Calculated effective electron mass, band gap and effective hole mass of crystals that contain iodine

The entries in the table are the effective electron mass, band gap and effective hole mass of 13 crystals that contain iodine, computed with LAK in VASP 6.6.1. The crystal structures used here had been relaxed beforehand with PBEsol.

| crystal | electron mass (mₑ) | band gap (eV) | hole mass (mₑ) |
|---|---|---|---|
| Cs2GeSnI6 (R3m) | 0.075 | 0.3 | 0.026 |
| CsSnI2Br (P4/mmm) | 0.067 | 0.3 | 0.035 |
| Tl2Ge2I3Br3 (Cm) | 0.101 | 0.5 | 0.053 |
| K2Ge2I3Br3 (Cm) | 0.099 | 0.6 | 0.056 |
| NaInICl (P4/mmm) | 0.223 | 1.2 | 0.162 |
| InTl2I3 (Cmmm) | 0.284 | 1.3 | 0.401 |
| Li4PbSe2I2 (P4/mmm) | 0.280 | 1.4 | 0.926 |
| BaLi4Se2I2 (P4/mmm) | 0.554 | 1.8 | 0.862 |
| Cs2Pb2I3Br3 (Cmmm) | 0.190 | 1.9 | 0.190 |
| SrLi4Se2I2 (P4/mmm) | 0.552 | 2.5 | 0.786 |
| CaLi4Se2I2 (P4/mmm) | 0.619 | 2.9 | 0.712 |
| CrH12IN4Cl2 (C2/m) | 1.784 | 3.1 | 3.383 |
| CsKIBr (P4mm) | 0.371 | 4.4 | 1.417 |

Of the crystals listed, CrH12IN4Cl2 has the largest effective electron mass, 1.784 mₑ, and CsSnI2Br the smallest, 0.067 mₑ. On the whole, the effective electron mass is larger where the effective hole mass is larger. Li4PbSe2I2 and CaLi4Se2I2 show that the rule can fail. The effective hole mass is larger for Li4PbSe2I2 (0.926 mₑ) than for CaLi4Se2I2 (0.712 mₑ), whereas the effective electron mass is smaller for Li4PbSe2I2 (0.280 mₑ) than for CaLi4Se2I2 (0.619 mₑ). Among the entries, 3 crystals contain germanium. Their effective electron mass averages 0.092 mₑ, while the others average 0.492 mₑ. Exchanging one element for its heavier neighbours in the same group gives no steady trend in the effective electron mass, as CaLi4Se2I2 0.619 mₑ, SrLi4Se2I2 0.552 mₑ, BaLi4Se2I2 0.554 mₑ shows.